For 10 crystals of space group P-42m I calculated the density and lattice parameter a with PET-MAD-S 1.6, using UPET, and the following table sets out the results. I have included the mean atomic mass, but it was not calculated in the same sense as the other columns. It comes from the formula alone. Whether all of these crystals can actually be made is not something these calculations reveal, and some are known only on paper.

| crystal | density (g/cm³) | mean atomic mass (u) | a (Å) |
|---|---|---|---|
| In4SbAsP2 | 5.2 | 89.74 | 6.10 |
| B4Sb2AsP | 5.4 | 49.08 | 4.93 |
| In5CuSe8 | 5.4 | 90.67 | 5.82 |
| MgZn2As2P4 | 3.8 | 47.65 | 5.70 |
| AlGa2InP4 | 3.9 | 50.64 | 5.57 |
| Al5Ga2InN8 | 4.6 | 31.33 | 4.48 |
| Al4Sb2AsP | 3.7 | 57.17 | 5.86 |
| Ta2SiGe4Pb | 7.1 | 110.96 | 5.87 |
| In4Sb2AsP | 5.5 | 101.09 | 6.24 |
| Ga4Sb2AsP | 5.2 | 78.54 | 5.83 |

Where the mean atomic mass is higher, the density is mostly higher as well. Not every pair fits. For Al4Sb2AsP and Al5Ga2InN8 the mean atomic mass is 57.17 u and 31.33 u, the density 3.7 g/cm³ and 4.6 g/cm³, so Al4Sb2AsP has the lower density in spite of its higher mean atomic mass. The heavier atoms of Al4Sb2AsP would suggest a higher density, but they occupy more room (25.417 Å³ per atom against 11.241 Å³ for Al5Ga2InN8). That is what makes Al4Sb2AsP the less dense of the two.